In SevenNet, with SevenNet-0, the lattice parameter a, density and minimum optical phonon frequency were calculated for 7 crystals of space group Pnnm, and the table reports the results. The mean atomic mass is not a calculated result but follows from the formula.

| crystal | a (Å) | density (g/cm³) | min. optical phonon at Γ (cm⁻¹) | mean atomic mass (u) |
|---|---|---|---|---|
| AlGaCu2O4 | 5.11 | 5.54 | 52 | 35.97 |
| CaCl2 | 6.46 | 2.10 | 22 | 36.99 |
| CoB4 | 4.59 | 4.61 | 93 | 20.43 |
| RuAs2 | 5.49 | 8.03 | 64 | 83.64 |
| MgCl2 | 5.98 | 2.33 | 41 | 31.74 |
| Ca3In2P4 | 6.48 | 3.61 | 39 | 52.64 |
| CuPdSn2 | 5.30 | 8.43 | 41 | 101.85 |

Taken over the whole table, a lower minimum optical phonon frequency is mostly found together with a larger lattice parameter a. An exception is RuAs2 against AlGaCu2O4: RuAs2 has the larger lattice parameter a of the two (5.49 Å against 5.11 Å), yet its minimum optical phonon frequency of 64 cm⁻¹ is higher than that of AlGaCu2O4 (52 cm⁻¹). Of all entries, CoB4 shows the highest minimum optical phonon frequency and CaCl2 the lowest, with 93 cm⁻¹ and 22 cm⁻¹ respectively.